# A table of effective hole mass, band gap and effective electron mass for crystals that contain yttrium

We begin with a table of 6 crystals that contain yttrium and their effective hole mass, band gap and effective electron mass. The values come from calculations with rSCAN, carried out in GPAW 26.7.0. The crystal structures were relaxed beforehand with PBEsol, a different method from the one used for these values. Unlike the other columns, the mean atomic mass does not come from the calculations but from the formula of each crystal.

| crystal | structure | hole mass (mₑ) | band gap (eV) | electron mass (mₑ) | mean atomic mass (u) |
|---|---|---|---|---|---|
| YAl4BN6 | P3m1 | 0.97 | 2.284 | 0.39 | 24 |
| YAlN2 | C2 | 0.50 | 2.349 | 0.67 | 36 |
| YScN2 | P3m1 | 0.46 | 1.578 | 0.66 | 40 |
| NaYSe2 | R-3m | 0.46 | 2.210 | 0.50 | 67 |
| YAlN2 | P3m1 | 1.96 | 2.257 | 0.27 | 36 |
| YGa4BN6 | P3m1 | 1.13 | 1.956 | 0.23 | 39 |

Crystals with a larger effective electron mass tend to have a smaller effective hole mass. An exception is YAlN2 (C2). Its effective electron mass (0.67 mₑ) is larger than that of NaYSe2 (0.50 mₑ), while its effective hole mass (0.50 mₑ) is larger than that of NaYSe2 (0.46 mₑ).